Computed net spin moment per atom and degree of spin polarisation near the Fermi level for crystals of two elements

All values of net spin moment per atom and degree of spin polarisation near the Fermi level in the table refer to 13 crystals of two elements and were computed with GPAW 26.7.0 at the PBEsol level. All calculations were carried out on structures that had been relaxed beforehand using PBE.

```
crystal,net moment per atom (μB),degree of spin polarisation (%)
Mg7V (Fm-3m),0.343,9.9
Fe5Ni (P-6m2),0.366,11.7
Ga3Ru5 (Cmmm),0.251,13.0
LuNi5 (P6/mmm),0.189,17.4
TiAu (Pmma),0.393,19.9
Co4N (P-43m),0.816,31.6
ScCo2 (cubic Laves),0.584,48.8
Co2Ag (CdI2 type),1.123,52.2
FeCo (WC type),2.020,57.6
FeNi3 (Cu3Au type),1.194,59.0
FeCo5 (P-3m1),1.769,66.6
NiPd (C2/m),0.530,78.0
LaCo5 (P6/mmm),1.156,80.1
```

In general, a larger net spin moment per atom goes along with a higher degree of spin polarisation near the Fermi level in this set. This trend does not hold for every pair, however. Of Co2Ag and NiPd, Co2Ag has the larger net spin moment per atom (1.123 μB against 0.530 μB), yet its degree of spin polarisation near the Fermi level (52.2 %) is lower than that of NiPd (78.0 %). The 6 crystals that contain cobalt have a mean degree of spin polarisation near the Fermi level of 56.1 %, while the remaining ones average 29.8 %.